# Electron affinity, ionisation energy and band gap across films that contain oxygen

We ran WC in SIESTA on 13 films that contain oxygen. What came out is the electron affinity, ionisation energy and band gap you see in the table. We didn't relax the structures in this step. They'd been relaxed with PBE before.

```
crystal         crystal structure   film  electron affinity (eV)  ionisation energy (eV)  band gap (eV)
LaCuO2(10-10)                R-3m  6.7 Å                    3.59                   3.997           0.41
NaCuO2(010)                  C2/m  6.9 Å                    3.67                   4.090           0.42
Bi4PClO4(010)                C2/m  7.8 Å                    3.48                   4.481           1.00
AlInCu2O4(010)               C2/m  7.7 Å                    4.50                   4.787           0.29
In2WO6(001)              P4_2/mnm  9.6 Å                    3.52                   4.811           1.29
Ba2ZnMoO6(110)              Fm-3m  8.7 Å                    3.74                   5.304           1.56
LaClO(100)                 P4/nmm  6.2 Å                    1.45                   5.350           3.90
Sc2O3(10-11)                 R-3c  8.9 Å                    1.98                   5.471           3.49
LaAlO3(100)                I4/mcm  5.4 Å                    1.88                   5.622           3.75
Sr2TiSnO6(100)               I4/m  8.5 Å                    3.64                   5.954           2.32
ZrO2(100)                P4_2/nmc  7.2 Å                    2.52                   5.995           3.48
LiNbO3(11-20)                 R3c  7.8 Å                    4.19                   7.133           2.95
SiGeO4(100)                  Cmmm  9.2 Å                    5.63                   7.798           2.17
```

Now compare the ionisation energy with the band gap. A higher ionisation energy mostly comes with a larger band gap. Here's an exception. The ionisation energy of SiGeO4(100), 7.798 eV, is higher than the 5.350 eV of LaClO(100). Even so, the band gap of SiGeO4(100) is smaller: 2.17 eV, where LaClO(100) has 3.90 eV. Here's a pair worth a look. Ionisation energy: 5.304 eV for Ba2ZnMoO6(110), 5.350 eV for LaClO(100). Close. Band gap: 1.56 eV and 3.90 eV. Not close.